Table of density of states near the Fermi level, substitution energy and change in volume per atom, oxygen-doped crystals

The table lists the density of states near the Fermi level, substitution energy and change in volume per atom of 6 oxygen-doped crystals, calculated with PBEsol in the unnamed plane-wave code.

| crystal | crystal structure | defect | DOS within 0.4 eV of the Fermi level (states/eV per atom) | substitution energy (eV) | change in volume (%) |
|---|---|---|---|---|---|
| ZrHfN | Pmn2_1 | O-doped, cell of 24 atoms | 0.5 | -1.4 | 0.0 |
| Zr2HfTi2N5 | Cm | O-doped, cell of 30 atoms | 0.4 | -1.5 | 0.1 |
| Ta6C2N | P312 | O-doped, cell of 27 atoms | 0.3 | -1.8 | -0.3 |
| Ti2CN | R-3m | O-doped, cell of 28 atoms | 0.3 | -1.8 | 0.3 |
| In2AsN | P3m1 | O-doped, cell of 36 atoms | 0.2 | -2.4 | 0.9 |
| GaIn2AsN2 | Imm2 | O-doped, cell of 30 atoms | 0.1 | -2.4 | 2.0 |

Where the density of states near the Fermi level is higher, the substitution energy is usually higher too. O-doped ZrHfN has the highest density of states near the Fermi level in the table (0.5 states/eV per atom), and O-doped GaIn2AsN2 has the lowest density of states near the Fermi level (0.1 states/eV per atom).

Defect energies are for neutral defects and for atoms exchanged with the pure elements.